Crystals that contain mercury: band gap and effective electron mass

Listed below are 8 crystals that contain mercury. For each, the band gap and effective electron mass were obtained by calculation with TASK in VASP 6.6.1. The geometries on which these values rest were obtained by relaxation with r2SCAN.

| crystal | band gap (eV) | electron mass (mₑ) |
|---|---|---|
| Zn3Hg3Se2S4 (P3m1) | 1.3 | 0.14 |
| AlHgSbS (R3m) | 0.5 | 0.13 |
| Ag2HgSnS4 (Ama2) | 0.4 | 0.13 |
| MgHgO2 (R-3m) | 2.8 | 0.55 |
| ZnCdHgTe3 (Imm2) | 1.1 | 0.09 |
| ZnCdHgS3 (Imm2) | 1.8 | 0.19 |
| Zn3HgS4 (P3m1) | 2.1 | 0.24 |
| ZnCdHgSe3 (Imm2) | 1.2 | 0.11 |

A larger effective electron mass goes, as a rule, with a larger band gap. A counterexample is provided by Ag2HgSnS4 and ZnCdHgTe3. The effective electron mass is 0.13 mₑ for Ag2HgSnS4 and 0.09 mₑ for ZnCdHgTe3, so that of Ag2HgSnS4 is larger. The band gap is 0.4 eV for Ag2HgSnS4 and 1.1 eV for ZnCdHgTe3, so that of Ag2HgSnS4 is smaller.